Using PBEsol as implemented in CP2K 2026.2, the Poisson's ratio and density of states near the Fermi level were calculated for 13 crystals of two elements. The results are shown below.

\begin{tabular}{lrr}
\hline
crystal & Poisson's ratio & DOS within 0.2 eV of the Fermi level (states/eV per atom) \\
\hline
NbGe2 (I4/mmm) & 0.1873 & 0.317 \\
RuSi (CsCl type) & 0.3081 & 0.123 \\
InCd3 (Cu3Au type) & 0.4478 & 0.341 \\
LiPb (P4/mmm) & 0.3217 & 0.345 \\
AuPt (WC type) & 0.3827 & 0.537 \\
TaAl3 (I4/mmm) & 0.1824 & 0.166 \\
Al3Cu (Cu3Au type) & 0.3292 & 0.346 \\
HfB2 (P6/mmm) & 0.1293 & 0.101 \\
TaAs (P-62m) & 0.3676 & 0.370 \\
Sr3Ga (Fm-3m) & 0.3423 & 0.733 \\
TiFe (CsCl type) & 0.2902 & 0.287 \\
TiPt3 (Cu3Au type) & 0.2965 & 0.418 \\
Al3Cu (P4/mmm) & 0.2731 & 0.299 \\
\hline
\end{tabular}

Crystals with a higher Poisson's ratio mostly have a higher density of states near the Fermi level as well. Check RuSi and NbGe2 for yourself. RuSi has the higher Poisson's ratio (0.3081, against 0.1873 for NbGe2), yet its density of states near the Fermi level (0.123 states/eV per atom) is lower than that of NbGe2 (0.317 states/eV per atom). In this set, no crystal has a density of states near the Fermi level above that of Sr3Ga (0.733 states/eV per atom), and none has one below that of HfB2 (0.101 states/eV per atom).